Calculated band gaps of crystals that contain bromine

This table contains calculated band gaps for 15 crystals that contain bromine. Method: PBEsol. Code: SIESTA 5.4.2. Mean atomic mass: computed from the formula, independent of the calculations.

```
crystal	mean atomic mass (u)	band gap (eV)
Li4BrCl3 (Pm-3m)	27	5.9
CaBrCl (half-Heusler)	52	4.5
Ca2Br3Cl (Pm)	59	4.4
RbZnBr3 (P6_3/mmc)	78	3.2
Na4AgBr2Cl3 (Immm)	47	2.8
Cs2IBrO6 (Cm)	57	2.3
Cs2SnBrCl5 (I4mm)	71	2.1
RbInBr4 (P2_1/c)	87	1.7
NaBiBr2F2 (P4mm)	72	1.5
Cs2PtBr6 (Fm-3m)	104	1.1
Cu2IBr (P-4m2)	83	1.1
CuAgBrCl (P3m1)	72	0.7
In2BrN (R3m)	81	0.6
Y2PBr3 (P4/mmm)	75	0.0
NaSnIBr2 (P4/mmm)	86	0.0
```

Crystals with a larger band gap tend to have a lower mean atomic mass. The trend does not hold for RbInBr4 relative to Y2PBr3: band gap 1.7 eV against 0.0 eV, mean atomic mass 87 u against 75 u. The crystal with the larger band gap thus has the higher mean atomic mass. The tendency also fails for RbZnBr3 relative to Cs2SnBrCl5. With a larger band gap (3.2 eV against 2.1 eV), RbZnBr3 has a mean atomic mass of 78 u, which is higher than the 71 u of Cs2SnBrCl5. Within the table, the 6 crystals that contain chlorine show a mean band gap of 3.4 eV, compared with 1.3 eV for those that do not.